We calculated the change in volume per atom and substitution energy of 6 point defects in crystals that contain boron using r2SCAN as implemented in VASP, and the results are collected in the following table.

| crystal | crystal structure | defect | change in volume (%) | substitution energy (eV) |
|---|---|---|---|---|
| GaB2N3 | Imm2 | S-doped, cell of 30 atoms | 5.1 | 4.7 |
| SrB6 | Pm-3m | K-doped, cell of 56 atoms | 0.2 | 2.6 |
| ScCo3B2 | P6/mmm | Mg-doped, cell of 36 atoms | -0.2 | 1.8 |
| CuBC4N4 | P-43m | Co-doped, cell of 40 atoms | -0.3 | 0.6 |
| V3B2 | P4/mbm | Ta-doped, cell of 30 atoms | 1.8 | 0.4 |
| BaB6 | Pm-3m | Sr-doped, cell of 28 atoms | -1.3 | -0.1 |

Among the crystals in the table, S-doped GaB2N3 has the highest substitution energy (4.7 eV), whereas Sr-doped BaB6 has the lowest (-0.1 eV). The substitution energy and the change in volume per atom tend to increase together, so that crystals whose substitution energy is higher mostly show a larger change in volume per atom. Not all pairs follow the trend. For Mg-doped ScCo3B2, the substitution energy is higher than for Ta-doped V3B2 (1.8 eV against 0.4 eV), while the change in volume per atom of Mg-doped ScCo3B2 (-0.2 %) is smaller than that of Ta-doped V3B2 (1.8 %).

The defects considered here are neutral, with energies given for atoms exchanged with the pure elements.